Data set: volume per atom, net spin moment per atom, band gap and formation energy of crystals that contain selenium

We calculate the volume per atom, net spin moment per atom, band gap and formation energy of 6 crystals that contain selenium with PBEsol, running the unnamed code, and collect the results in this table.

```
crystal,volume per atom (Å³),net moment per atom (μB),band gap (eV),formation energy (eV/atom)
Cr4InAuSe8 (F-43m),21.4,0.9,0.000,-0.433
Na2CeYSe4 (C2/m),25.8,0.1,0.000,-1.631
MnZnSeS (R3m),17.2,0.0,0.000,-0.416
Ta2NbVSe16 (I422),21.7,0.0,0.000,-0.530
MnCoSeS (R3m),14.5,0.3,0.000,-0.266
NaVSe2 (R-3m),20.2,0.5,0.000,-0.840
```

Na2CeYSe4 shows the lowest formation energy (-1.631 eV/atom), while MnCoSeS shows the highest (-0.266 eV/atom). Crystals with a higher formation energy mostly have a smaller volume per atom. Cr4InAuSe8 breaks the pattern relative to NaVSe2. Its formation energy is higher (-0.433 eV/atom against -0.840 eV/atom), while its volume per atom is larger (21.4 Å³ against 20.2 Å³).

Band gaps calculated with PBEsol usually come out smaller than measured ones.